**Volume per atom, lattice parameter b and density of crystals of space group Cmm2 that contain copper**

The values in this table were calculated, not taken from elsewhere: volume per atom, lattice parameter b and density for 8 crystals of space group Cmm2 that contain copper, from PBEsol runs in VASP. The mean atomic mass was derived from the formula rather than from the runs.

| crystal | volume per atom (Å³) | mean atomic mass (u) | b (Å) | density (g/cm³) |
|---|---|---|---|---|
| Cu8Te3SeS4 | 17.40 | 69 | 11.81 | 6.55 |
| NaYCu5Ir5 | 15.48 | 116 | 8.95 | 12.43 |
| Al7CoCu4 | 13.81 | 42 | 8.37 | 5.03 |
| Al5Cu4Rh3 | 13.51 | 58 | 8.20 | 7.15 |
| TaCu3As2I2 | 23.86 | 97 | 8.16 | 6.74 |
| TaCu3Se2S2 | 20.99 | 74 | 7.94 | 5.87 |
| NbCu3Se2S2 | 20.89 | 63 | 7.92 | 5.02 |
| VCu3Se2S2 | 19.87 | 58 | 7.81 | 4.84 |

There was a general tendency for a larger lattice parameter b to go with a higher density. This did not hold for Cu8Te3SeS4 compared with Al5Cu4Rh3. With a larger lattice parameter b of 11.81 Å against 8.20 Å, Cu8Te3SeS4 still had a lower density, 6.55 g/cm³ against 7.15 g/cm³. Averaged over the 4 crystals that contain sulfur, the density was 5.57 g/cm³. For the others the mean was 7.84 g/cm³. The density ranged from 4.84 g/cm³ for VCu3Se2S2 up to 12.43 g/cm³ for NaYCu5Ir5.